Data set of effective electron mass and band gap for crystals of two elements

For 17 crystals of two elements, the table reports the effective electron mass and band gap. These are calculated values: SIESTA was used with WC throughout. Before these calculations, all structures were relaxed with a different method, PBEsol. Please keep in mind that the mean atomic mass follows from the formula alone and did not come out of the calculations.

| crystal | structure | mean atomic mass (u) | electron mass (mₑ) | band gap (eV) |
|---|---|---|---|---|
| InP | zinc blende | 73 | 0.055 | 0.7 |
| In2O3 | R-3c | 56 | 0.142 | 1.0 |
| In2O3 | Ia-3 | 56 | 0.162 | 1.0 |
| Ga2O3 | R-3c | 37 | 0.220 | 2.6 |
| Ga2O3 | C2/m | 37 | 0.227 | 2.1 |
| GaP | zinc blende | 50 | 0.303 | 1.5 |
| AlAs | zinc blende | 51 | 0.307 | 1.4 |
| AlP | zinc blende | 29 | 0.314 | 1.4 |
| Al2O3 | R-3c | 20 | 0.380 | 6.0 |
| BN | wurtzite | 12 | 0.409 | 5.1 |
| Si3N4 | P6_3/m | 20 | 0.494 | 4.1 |
| SiO2 | I-4m2 | 20 | 0.907 | 6.5 |
| NiO | R-3m | 37 | 0.935 | 0.8 |
| Nb2O5 | C2/c | 38 | 1.175 | 2.5 |
| SiO2 | C2 | 20 | 1.374 | 6.4 |
| Sc2O3 | R-3c | 28 | 1.608 | 4.2 |
| Sc2O3 | C2/m | 28 | 2.507 | 3.7 |

Crystals with a larger effective electron mass mostly have a lower mean atomic mass, though not in every case. Compare Sc2O3 (R-3c) with BN. Although Sc2O3 (R-3c) has the larger effective electron mass (1.608 mₑ, against 0.409 mₑ for BN), its mean atomic mass of 28 u is higher than the 12 u of BN. The series AlP 0.314 mₑ, GaP 0.303 mₑ, InP 0.055 mₑ replaces one element by the next heavier member of its group each time. The effective electron mass decreases at each step. For the 3 crystals in the table that contain indium, the effective electron mass averages 0.120 mₑ, while the remaining crystals average 0.797 mₑ. Of all crystals in the table, Sc2O3 (C2/m) has the largest effective electron mass (2.507 mₑ) and InP the smallest (0.055 mₑ).